Calculations with PBE in the unnamed plane-wave code have given us the lattice parameter a, electronic permittivity and static permittivity of 6 crystals of space group Cmmm, which are set out in the table below. Unlike the other columns, the mean atomic mass was not calculated but taken from the formula of each crystal.

| crystal | a (Å) | mean atomic mass (u) | electronic relative permittivity | static relative permittivity |
|---|---|---|---|---|
| CsRb3K2Br6 | 5.9189 | 78.91 | 2.84 | 11.1 |
| Cs2Rb3KBr6 | 6.0069 | 86.73 | 2.86 | 11.8 |
| Mg3ZnO4 | 6.0387 | 25.29 | 3.68 | 14.6 |
| SiGeO4 | 6.1290 | 27.45 | 3.98 | 13.6 |
| SnSiO4 | 6.3256 | 35.13 | 4.20 | 14.3 |
| HfSnO4 | 6.8581 | 60.20 | 4.61 | 18.8 |

The highest static permittivity in the table belongs to HfSnO4 (18.8), and the lowest to CsRb3K2Br6 (11.1). As the electronic permittivity becomes higher, the static permittivity generally becomes higher as well, though a few crystals may depart from this pattern. This tendency does not hold everywhere. SiGeO4 has a higher electronic permittivity than Mg3ZnO4 (3.98 against 3.68), yet its static permittivity of 13.6 is lower than the 14.6 of Mg3ZnO4.